In this table you will find 9 crystals of space group P3m1 that contain sulfur. I computed their elastic constant C44, lattice parameter a and formation energy with LDA, running SIESTA 5.4.2.

```
crystal,C44 (GPa),a (Å),formation energy (eV/atom)
Zr2SeS3,16,3.629,-1.7126
Hf2SeS3,16,3.585,-1.7082
MgCdHgS3,14,4.082,-0.8711
ZnCdHgS3,12,3.962,-0.6936
Zn3TeS2,23,3.909,-0.6616
CdHgS2,13,4.120,-0.6041
CdHgSeS,10,4.194,-0.4416
GeSnSe2S2,15,3.646,-0.3736
Ga2CS,37,3.446,-0.1062
```

The formation energy ranges from -1.7126 eV/atom for Zr2SeS3 up to -0.1062 eV/atom for Ga2CS. I can make out no clear relation between formation energy and lattice parameter a in this table.